Results for crystals that contain palladium: formation energies

Below are formation energies for 13 crystals that contain palladium. These are calculated values, obtained with PBE in CP2K. The atomic mass column is taken from the formula. It was not calculated.

```
crystal         structure  mean atomic mass (u)  formation energy (eV/atom)
AgAuPd2           Heusler                 129.4                      −0.029
Cu2AuPdSn4           Pmm2                 113.2                      −0.127
PdSe            rock salt                  92.7                      −0.178
MgZn3Cd8Pd2Pt2       Fmm2                 107.7                      −0.190
GaInCu2Pd2          P-6m2                  87.4                      −0.262
Ni3PdSiGe            Pmma                  63.9                      −0.334
Li4CdPdPb2            R3m                  82.6                      −0.354
Pd2SiGe                Pm                  78.4                      −0.412
Pd2SiGe            P2_1/c                  78.4                      −0.471
Al4PdIr            P4/mmm                  67.8                      −0.533
CaZn3Pd2             Cmmm                  74.8                      −0.536
NbPdSi               Pnma                  75.8                      −0.675
K2PdBr4            P4/mmm                  72.0                      −1.294
```

A higher formation energy tends to go with a higher mean atomic mass. This is a tendency, not a strict rule. The tendency does not hold for Ni3PdSiGe and NbPdSi. Here Ni3PdSiGe has the higher formation energy, −0.334 eV/atom against −0.675 eV/atom, but a lower mean atomic mass, 63.9 u against 75.8 u. AgAuPd2 and K2PdBr4 mark the two ends of the formation energy range. The value is −0.029 eV/atom for AgAuPd2 and −1.294 eV/atom for K2PdBr4.

Not all of these crystals are known to be makeable. The calculations do not settle this, and some exist only on paper.